Formation energies of crystals of space group P-3m1

The formation energies given here for 13 crystals of space group P-3m1 were obtained by calculation, with r2SCAN as the method and GPAW as the code. No calculation is needed for the mean atomic mass, since it follows from the formula alone.

```
crystal       formation energy (eV/atom)  mean atomic mass (u)
W2MoSe9                            0.174                  97.9
Ag2Au3Pd4Sn3                      -0.229                 132.4
Sn2PbSe3                          -0.491                 113.6
ZrW2N3                            -0.520                  83.5
Ti3Al2Mo3C4                       -0.606                  44.5
Ta3Nb3C2S4                        -0.659                  81.2
Sc2GaInSe6                        -1.071                  74.8
Cs3As2I9                          -1.097                 120.8
Ti2MoCN2                          -1.201                  38.6
Rb2ZnNiCl6                        -1.664                  50.8
HfTiN2                            -1.872                  63.6
Ba2MnCoO6                         -2.257                  48.5
Sr3Sc2TiO9                        -3.161                  36.3
```

Among all entries, W2MoSe9 shows the highest formation energy and Sr3Sc2TiO9 the lowest formation energy, with values of 0.174 eV/atom and -3.161 eV/atom respectively. Comparing the columns shows that a higher mean atomic mass mostly accompanies a higher formation energy, even if the pattern has exceptions. Not every pair fits the tendency. The formation energy of ZrW2N3 (-0.520 eV/atom) is higher than that of Cs3As2I9 (-1.097 eV/atom), but the mean atomic mass of ZrW2N3, 83.5 u, is lower than the 120.8 u found for Cs3As2I9. Averaged over the 3 crystals that contain selenium, the formation energy is -0.463 eV/atom. For the rest of the table the mean is -1.327 eV/atom. These calculations leave open whether all the crystals can be made, since some of them have so far existed only on paper.